**Computed distance to the site's neighbours and density of states near the Fermi level of point defects in crystals that contain barium**

Below are distance to the site's neighbours and density of states near the Fermi level of 15 point defects in crystals that contain barium, calculated with PBE using VASP.

| crystal | crystal structure | defect | mean distance to neighbours (Å) | DOS within 0.4 eV of the Fermi level (states/eV per atom) |
|---|---|---|---|---|
| BaZn2 | Imma | K-doped, cell of 24 atoms | 3.883 | 0.664 |
| BaHfCCl | R3m | 25% Sr | 2.777 | 0.381 |
| BaPtP | P2_13 | Rb-doped, cell of 24 atoms | 3.703 | 0.396 |
| BaCaSb4 | Pm | Bi-doped, cell of 24 atoms | 3.063 | 0.291 |
| BaRu2As2 | I4/mmm | Si-doped, cell of 25 atoms | 2.352 | 0.409 |
| BaPd2P2 | P4/mmm | 12.5% La | 3.405 | 0.355 |
| BaNiS2 | P4/nmm | 25% Al | 2.364 | 0.459 |
| BaMn2As2 | I4/mmm | Pb-doped, cell of 25 atoms | 2.660 | 0.750 |
| BaCaAl8 | Cmmm | Cs-doped, cell of 40 atoms | 3.534 | 0.287 |
| Ba2TiNbO6 | P4/mmm | 8.33% Cl | 2.468 | 0.282 |
| BaPt5 | P6/mmm | 16.7% La, −1.5% biaxial strain in the (0001) plane | 3.385 | 0.722 |
| Ba2CaOsO6 | Fm-3m | 8.33% N | 1.749 | 0.303 |
| BaPtSb | P-6m2 | Fe-doped, cell of 24 atoms | 2.577 | 0.565 |
| Ba3C | P6_3/mcm | 5.56% Zr | 2.079 | 0.954 |
| BaIn4Si3 | P4/mmm | 16.7% Ge | 3.004 | 0.485 |

Sorting the table by distance to the site's neighbours leaves the density of states near the Fermi level without any clear pattern. BaPd2P2 with 12.5% La and BaPt5 with 16.7% La have nearly the same distance to the site's neighbours, 3.405 Å and 3.385 Å, but clearly different densities of states near the Fermi level, 0.355 states/eV per atom and 0.722 states/eV per atom. Of all entries, Ba3C with 5.56% Zr has the highest density of states near the Fermi level (0.954 states/eV per atom) and Ba2TiNbO6 with 8.33% Cl the lowest (0.282 states/eV per atom).